Calculated values of band gaps follow for 9 crystals of space group I-4. Method: LDA. Program: CP2K 2026.2. Crystal structures were relaxed with PBEsol before these calculations. Mean atomic mass is not a calculated result. It follows from the formula. Measured band gaps are usually larger than those from LDA.

| crystal | mean atomic mass (u) | band gap (eV) |
|---|---|---|
| Cu2ZnSnSe4 | 78.38 | 0.0 |
| Sc2CdSe4 | 74.03 | 1.9 |
| Al5As4P | 46.56 | 1.5 |
| SiGe5N8 | 35.95 | 2.2 |
| Zn2GaPN4 | 35.94 | 2.5 |
| Mg2SiSnN4 | 31.43 | 2.4 |
| MgSi2GeN4 | 26.14 | 0.0 |
| Si5GeN8 | 23.22 | 3.6 |
| AlPO4 | 20.33 | 5.7 |

- On the whole, the band gap is smaller where the mean atomic mass is higher.
- SiGe5N8 and MgSi2GeN4 are an exception. The mean atomic mass of SiGe5N8, 35.95 u, exceeds that of MgSi2GeN4, 26.14 u, yet the band gap of SiGe5N8 is larger: 2.2 eV against 0.0 eV.
- The 3 crystals that contain phosphorus have a mean band gap of 3.2 eV. The others average 1.7 eV.